This table collects calculated values of mean nearest-neighbour distance, formation energy and band gap for 6 crystals of space group P4/mmm that contain oxygen. The calculations used PBE as implemented in GPAW. The column of mean atomic masses is taken from the formulas rather than computed.

| crystal | mean nearest-neighbour distance (Å) | mean atomic mass (u) | formation energy (eV/atom) | band gap (eV) |
|---|---|---|---|---|
| NaLaTi2O6 | 2.10 | 35 | −3.015 | 2.0 |
| NbBrO2 | 2.12 | 51 | −2.020 | 0.8 |
| SrPdO2 | 2.21 | 57 | −1.572 | 0.0 |
| Sr2ScBiO6 | 2.21 | 53 | −2.329 | 0.0 |
| NbPb2BiO6 | 2.24 | 81 | −1.433 | 0.0 |
| CaZrSO2 | 2.33 | 39 | −2.621 | 1.9 |

Where the band gap is larger, the mean atomic mass is usually lower. The calculations leave open whether each of these crystals can be made. Some exist only as proposals on paper.